For 16 point defects in crystals that contain copper, the maximum shift of a host atom, defect formation energy and outward shift of the neighbours were calculated with PBEsol in VASP 6.6.1, and the table gathers the results.

| crystal | crystal structure | defect | max. shift of a host atom (Å) | defect formation energy (eV) | mean outward shift of neighbours (Å) |
|---|---|---|---|---|---|
| CrCuS2 | R3m | Cu-on-Cr antisite, cell of 28 atoms | 0.222 | 1.34 | 0.048 |
| CoCuAg2 | Cm | Co-on-Ag antisite (next to 7 Ag, 3 Co and 2 Cu), cell of 24 atoms | 0.181 | 0.33 | -0.073 |
| TaAl7CuMo2 | Cm | Al vacancy (next to 7 Al, 3 Mo and 2 Ta), cell of 32 atoms | 0.179 | 2.19 | -0.044 |
| Al2Cu | Cmmm | Al-on-Cu antisite, cell of 36 atoms | 0.178 | 0.26 | 0.052 |
| MgCuSi | P-62m | Mg-on-Si antisite (next to 3 Cu and 6 Mg), cell of 27 atoms | 0.176 | 0.95 | 0.142 |
| ScAlCu2O4 | C2/m | Al-on-Sc antisite, cell of 32 atoms | 0.154 | 1.14 | -0.143 |
| Al5Ni4Cu | P4/m | Al-on-Ni antisite, cell of 30 atoms | 0.130 | 1.89 | 0.121 |
| Cu2ZnSnS4 | I-42m | Zn vacancy, cell of 31 atoms | 0.117 | 2.18 | -0.117 |
| Al2CuSiN4 | P-6m2 | Al-on-Si antisite, cell of 32 atoms | 0.109 | -0.07 | 0.091 |
| Cs2CuF6 | Fm-3m | Cs vacancy, cell of 35 atoms | 0.102 | 6.47 | 0.089 |
| VCu3S4 | I-42m | Cu-on-V antisite, cell of 32 atoms | 0.095 | 2.73 | 0.022 |
| Mg3Cu8Pd | P-4m2 | Cu vacancy (12-fold site), cell of 23 atoms | 0.074 | 1.13 | -0.022 |
| Nb2AlCu | Pmmm | Nb-on-Cu antisite, cell of 32 atoms | 0.060 | 0.30 | 0.025 |
| TiNbAl5Cu | P4/mmm | Nb-on-Ti antisite, cell of 32 atoms | 0.041 | 0.02 | 0.007 |
| NiCu7 | Fm-3m | Cu vacancy (next to 12 Cu), cell of 31 atoms | 0.031 | 1.21 | -0.031 |
| KCu4Se3 | P4/mmm | K vacancy, cell of 31 atoms | 0.021 | 2.23 | 0.000 |

There is no obvious trend linking defect formation energy to outward shift of the neighbours among these crystals. The Al-on-Sc antisite in ScAlCu2O4 has the smallest outward shift of the neighbours in the set, -0.143 Å, while that of the Mg-on-Si antisite in MgCuSi is the largest, at 0.142 Å. Similar defect formation energies, 1.14 eV for the Al-on-Sc antisite in ScAlCu2O4 and 1.13 eV for the Cu vacancy in Mg3Cu8Pd, go here with clearly different outward shifts of the neighbours, -0.143 Å and -0.022 Å.